Calculated formation energy and mean nearest-neighbour distance of crystals of three elements

Calculated values (LDA, SIESTA) of the formation energy and mean nearest-neighbour distance are tabulated for 11 crystals of three elements.

<table>
<tr><th>crystal</th><th>formation energy (eV/atom)</th><th>mean nearest-neighbour distance (Å)</th></tr>
<tr><td>InB4Sb5 (R3m)</td><td>0.3874</td><td>2.322</td></tr>
<tr><td>Nb6AlAs (Pm-3)</td><td>-0.2966</td><td>2.619</td></tr>
<tr><td>Bi2TeSe2 (R-3m)</td><td>-0.3076</td><td>2.947</td></tr>
<tr><td>TaAlCo2 (P4/mmm)</td><td>-0.4766</td><td>2.473</td></tr>
<tr><td>ZnBeS2 (P-6m2)</td><td>-0.6946</td><td>2.180</td></tr>
<tr><td>InTlS2 (P6_3/mmc)</td><td>-0.6964</td><td>2.753</td></tr>
<tr><td>Zn7SeS6 (Imm2)</td><td>-0.9236</td><td>2.297</td></tr>
<tr><td>AgSbO3 (P4/mbm)</td><td>-1.0209</td><td>2.094</td></tr>
<tr><td>MgSnO2 (R3m)</td><td>-2.0169</td><td>2.054</td></tr>
<tr><td>SnSiO4 (I4_1md)</td><td>-2.4748</td><td>1.804</td></tr>
<tr><td>YAlO3 (R-3)</td><td>-3.6587</td><td>1.953</td></tr>
</table>

Where the formation energy is higher, the mean nearest-neighbour distance is mostly larger too. Against the tendency, the mean nearest-neighbour distance of InB4Sb5 is smaller than that of InTlS2 (2.322 Å against 2.753 Å), although InB4Sb5 has the higher formation energy (0.3874 eV/atom against -0.6964 eV/atom). The highest formation energy in the table is found for InB4Sb5 (0.3874 eV/atom), the lowest for YAlO3 (-3.6587 eV/atom).